Using UPET 0.3.1 with PET-OMAD-S, elastic constant C44, transverse speed of sound, bulk modulus and maximum zone-centre phonon frequency without LO shift were calculated for 13 crystals of two elements. The table gives the results.

```
crystal	structure	C44 (GPa)	transverse speed of sound (km/s)	bulk modulus (GPa)	max. phonon at Γ, no LO shift (cm⁻¹)
CaTe	rock salt	18.88	2.4	42	160.8
TaPd	P4/mmm	116.29	2.5	194	173.9
TaMo	CsCl type	42.16	1.9	215	226.3
OsTe2	Pa-3	72.93	2.7	132	200.8
SiGe5	I-4m2	52.33	2.9	69	382.2
Si5Ge	P3m1	43.69	4.1	84	494.7
Ge5Sn7	P3m1	16.65	1.9	46	242.2
ZrSe	WC type	117.26	3.3	120	240.0
SrIr2	cubic Laves	57.88	2.0	157	192.1
GaAs	Pa-3	39.35	2.6	60	239.8
MgTe	rock salt	26.51	2.5	53	154.2
NaCl	rock salt	12.23	2.6	25	165.8
Ge11Sn	P3m1	30.11	2.5	58	275.3
```

Between NaCl (12.23 GPa) and ZrSe (117.26 GPa) lies the whole spread of elastic constant C44 in this table. The elastic constant C44 mostly follows the bulk modulus: the higher the one, the higher the other, with some exceptions. Compare TaMo with ZrSe. The bulk modulus of TaMo is 215 GPa, that of ZrSe 120 GPa, and yet the elastic constant C44 of TaMo (42.16 GPa) is lower than that of ZrSe (117.26 GPa).